Calculated elastic constant C13, maximum zone-centre phonon frequency without LO shift, Young's modulus and elastic constant C11 of crystals of space group R3m

Listed: elastic constant C13, maximum zone-centre phonon frequency without LO shift, Young's modulus and elastic constant C11 of 9 crystals of space group R3m. All values were calculated with PET-OMAD-S in UPET.

```
crystal      C13 (GPa)  max. phonon at Γ, no LO shift (cm⁻¹)  Young's modulus (GPa)  C11 (GPa)
YAlN2            91.40                                 702.8                    111     198.32
Zn3CdSe3S        40.20                                 280.1                     65     101.37
HfTiN2          130.99                                 541.8                    197     309.77
AlIn4Sb4As       25.99                                 309.0                     60      82.95
Zn4HgTe2Se3      34.62                                 230.1                     56      81.24
AlIn4Sb3As2      27.37                                 311.2                     58      80.03
Si9Sn5           36.82                                 451.2                     79     103.96
GaInN2           85.63                                 642.1                    177     249.17
Ga3In4Sb7        25.89                                 207.3                     58      77.85
```

A tendency is seen for the maximum zone-centre phonon frequency without LO shift to be higher in crystals whose Young's modulus is higher. Against the tendency, the maximum zone-centre phonon frequency without LO shift of Zn3CdSe3S is lower than that of AlIn4Sb3As2 (280.1 cm⁻¹ against 311.2 cm⁻¹), although Zn3CdSe3S has the higher Young's modulus (65 GPa against 58 GPa). The 3 crystals that contain nitrogen have a mean maximum zone-centre phonon frequency without LO shift of 628.9 cm⁻¹, the others one of 298.1 cm⁻¹. The maximum zone-centre phonon frequency without LO shift ranges from 207.3 cm⁻¹ for Ga3In4Sb7 to 702.8 cm⁻¹ for YAlN2.